# Calculated band gaps of crystals of space group I-4

For 10 crystals of space group I-4, the band gaps were calculated with LDA using SIESTA 5.4.2, and the results are gathered in the following table. The geometries were not relaxed anew here, but taken from an earlier relaxation with HSE06. Whereas the other quantities were calculated, the mean atomic mass is obtained directly from the formula of each crystal.

| crystal | mean atomic mass (u) | band gap (eV) |
|---|---|---|
| HfSi5N8 | 31 | 3.310 |
| AlCu2BS4 | 37 | 1.921 |
| Mg2AlAgS4 | 39 | 2.274 |
| Sc2CuAgS4 | 49 | 1.366 |
| Li2AlGaSe4 | 53 | 2.485 |
| MgGa2SiAs4 | 61 | 0.426 |
| AlGaCu2Se4 | 67 | 0.595 |
| AlGaAg2Se4 | 79 | 0.744 |
| AlGaCu2Te4 | 92 | 0.648 |
| AlGaAu2Se4 | 101 | 0.000 |

Of all the crystals listed, HfSi5N8 shows the largest band gap (3.310 eV), while the smallest band gap belongs to AlGaAu2Se4 (0.000 eV). Broadly speaking, the band gap falls as the mean atomic mass rises in this set, so that crystals with a higher mean atomic mass mostly show a smaller band gap. An exception can be seen in Li2AlGaSe4 compared with AlCu2BS4, since Li2AlGaSe4 has a higher mean atomic mass (53 u as opposed to 37 u) but a larger band gap (2.485 eV as opposed to 1.921 eV). Along AlGaCu2Se4 0.595 eV, AlGaAg2Se4 0.744 eV, AlGaAu2Se4 0.000 eV, where the changing element moves down its group, the band gap goes up at some steps and down at others. With LDA, band gaps generally come out smaller than in measurements.